## Computed density and volume per atom for elemental crystals

The following table summarizes the density and volume per atom calculated for 14 elemental crystals, where every calculation used PBEsol in VASP 6.6.1.

| crystal | structure | density (g/cm³) | volume per atom (Å³) |
|---|---|---|---|
| Rb | Fmmm | 1.61 | 88.3 |
| Ca | P4/mmm | 1.61 | 41.3 |
| Ca | bcc | 1.65 | 40.5 |
| Cs | C2/m | 1.91 | 115.6 |
| S | R-3 | 2.33 | 22.9 |
| Si | Ia-3 | 2.59 | 18.0 |
| As | Cmce | 5.71 | 21.8 |
| Te | hcp | 7.19 | 29.5 |
| In | bcc | 7.39 | 25.8 |
| Sn | P-1 | 7.51 | 26.3 |
| Cu | P3_121 | 9.25 | 11.4 |
| Ru | Cmce | 11.76 | 14.3 |
| Pt | diamond | 14.13 | 22.9 |
| Au | P6/mmm | 18.82 | 17.4 |

In general, a larger volume per atom goes along with a lower density in this set. Not all pairs follow the trend. For Sn, the volume per atom is larger than for Si (26.3 Å³ against 18.0 Å³), while the density of Sn (7.51 g/cm³) is higher than that of Si (2.59 g/cm³). That Sn is denser than Si even though its atoms occupy more room is explained by the mean atomic mass, which is 119 u for Sn against 28 u for Si. Of all entries, Cs shows the largest volume per atom, 115.6 Å³, and Cu the smallest, 11.4 Å³.